# Calculated outward shift of the neighbours and density of states near the Fermi level of point defects in crystals that contain sulfur

For 15 point defects in crystals that contain sulfur, the table gives the outward shift of the neighbours and density of states near the Fermi level as we calculate them with PBE+D3(BJ), using GPAW 26.7.0.

| crystal | crystal structure | defect | mean outward shift of neighbours (Å) | DOS within 0.4 eV of the Fermi level (states/eV per atom) |
|---|---|---|---|---|
| Ta2Mo2Se7S | P3m1 | Mo vacancy (site 2 of 2), cell of 35 atoms | 0.002 | 0.62 |
| TaMoS4 | P-6m2 | S vacancy (next to 3 Mo), cell of 23 atoms | -0.018 | 0.44 |
| TaWS4 | P-6m2 | Ta-on-W antisite, cell of 24 atoms | 0.027 | 0.44 |
| TiVS4 | P-3m1 | V vacancy, −2.4% biaxial strain in the (0001) plane, cell of 23 atoms | -0.054 | 0.43 |
| NbWMo2S8 | P3m1 | Mo vacancy (site 2 of 2), cell of 35 atoms | 0.053 | 0.43 |
| Zr2TeSeS2 | P3m1 | S-on-Te antisite, cell of 24 atoms | -0.105 | 0.42 |
| Ta2WMoS8 | Pmm2 | S vacancy (next to 1 Mo and 2 Ta), cell of 23 atoms | -0.072 | 0.40 |
| TaMo3S8 | P-6m2 | Mo vacancy (site 1 of 2), cell of 35 atoms | 0.063 | 0.40 |
| VMoSeS3 | P3m1 | S vacancy (site 3 of 3), cell of 23 atoms | -0.022 | 0.37 |
| TaMoSe3S | P3m1 | Se-on-S antisite, cell of 24 atoms | 0.029 | 0.36 |
| Hf2TeS3 | P3m1 | S vacancy (site 2 of 3), cell of 23 atoms | -0.013 | 0.35 |
| TaWMo2S8 | P-6m2 | S-on-Mo antisite, cell of 36 atoms | 0.085 | 0.28 |
| VMoSe2S2 | P3m1 | S-on-Se antisite (next to 3 Mo), cell of 24 atoms | -0.025 | 0.28 |
| TaW3SeS7 | P3m1 | S vacancy (site 5 of 7), cell of 35 atoms | -0.025 | 0.21 |
| ZrTiSe2S2 | P-3m1 | S-on-Se antisite, cell of 24 atoms | -0.024 | 0.19 |

For these crystals, the density of states near the Fermi level tells us little about the outward shift of the neighbours: the two show no clear relation. The S-on-Te antisite in Zr2TeSeS2 gives the smallest outward shift of the neighbours we find in this table, -0.105 Å, while the S-on-Mo antisite in TaWMo2S8 gives the largest outward shift of the neighbours, 0.085 Å.